Calculations with PBEsol, run in the unnamed code, supplied the maximum shift of a host atom, defect formation energy and gap between filled and empty levels of the 10 point defects in crystals that contain selenium collected in the table below.

```
crystal	crystal structure	defect	max. shift of a host atom (Å)	defect formation energy (eV)	gap between filled and empty levels (eV)
Sc2SeO2	I4/mmm	Se interstitial, cell of 26 atoms	1.147	0.5	0.813
Zn4SeS3	P3m1	S vacancy (site 1 of 3), cell of 31 atoms	0.558	3.9	1.265
Zn2CdSe3	P6_3mc	Zn vacancy (site 2 of 2), cell of 47 atoms	0.221	3.1	0.000
Zn3Te2Se	I-4m2	Se vacancy, cell of 29 atoms	0.770	3.3	1.456
SrAgBiSe3	P2_1/m	Bi vacancy, cell of 23 atoms	0.300	3.3	0.000
Be4CdSe2S3	R3m	O interstitial, cell of 41 atoms	0.432	-0.3	1.774
LaGaSe2O	Pca2_1	Li interstitial, cell of 41 atoms	0.414	-0.5	0.000
GeSe2	Fdd2	Ge vacancy (site 2 of 2), cell of 35 atoms	1.929	1.0	1.263
Mg2Zn4Te5Se	P3m1	Zn-on-Mg antisite (site 1 of 2), cell of 36 atoms	0.206	0.8	0.804
MgSn2Pb2Se5	Imm2	Sn vacancy (site 2 of 2), cell of 29 atoms	0.183	1.0	0.000
```

Broadly speaking, a larger maximum shift of a host atom goes hand in hand with a larger gap between filled and empty levels in this table. The Se interstitial in Sc2SeO2 and the O interstitial in Be4CdSe2S3 go against the tendency: the Se interstitial in Sc2SeO2 has the larger maximum shift of a host atom of the two (1.147 Å against 0.432 Å), while its gap between filled and empty levels is smaller (0.813 eV against 1.774 eV). Another counterexample comes from the Li interstitial in LaGaSe2O and the Zn-on-Mg antisite in Mg2Zn4Te5Se. Although the Li interstitial in LaGaSe2O has a larger maximum shift of a host atom (0.414 Å versus 0.206 Å), its gap between filled and empty levels is smaller than that of the Zn-on-Mg antisite in Mg2Zn4Te5Se, at 0.000 eV against 0.804 eV.

Here the defects carry no charge, and their energies are calculated for exchange of atoms with the pure elements.